For 15 crystals of space group P6/mmm that contain indium, the density and volume per atom shown below come from calculations with PBE, run in VASP 6.6.1. The column for mean atomic mass is the exception here: it is read off the formula, not computed.

```
crystal     density (g/cm³)  volume per atom (Å³)  mean atomic mass (u)
ScIn3Rh                 5.9                 27.82                 98.47
AlIn2Sb2As              3.8                 41.56                 95.84
InAs                    6.8                 23.20                 94.87
GaIn3As2                5.5                 28.43                 94.00
InAs2                   6.5                 22.52                 88.22
In3H                    5.5                 26.10                 86.37
In3S2                   4.9                 27.69                 81.72
InAs5                   6.1                 22.22                 81.57
Sc2Ga3In2               2.9                 43.14                 75.53
AlIn2As2P               3.2                 37.77                 72.91
AlIn                    5.0                 23.57                 70.90
GaInO                   3.8                 28.87                 66.85
InH                     5.7                 16.93                 57.91
InAg2F5                 6.1                 14.52                 53.19
ScInS3                  2.9                 29.13                 51.19
```

In volume per atom, GaIn3As2 and GaInO hardly differ (28.43 Å³ and 28.87 Å³), yet the density of GaIn3As2 is 5.5 g/cm³ while that of GaInO is 3.8 g/cm³. By and large, the larger the volume per atom, the lower the density. Not every pair fits. With a volume per atom of 27.82 Å³, ScIn3Rh is ahead of AlIn at 23.57 Å³, but its density of 5.9 g/cm³ is higher than the 5.0 g/cm³ of AlIn. Heavier atoms explain it. The mean atomic mass of ScIn3Rh is 98.47 u, while that of AlIn is 70.90 u, so ScIn3Rh ends up denser even with its larger volume per atom.

One known tendency of PBE is to give slightly larger volumes than measured, and hence slightly low densities.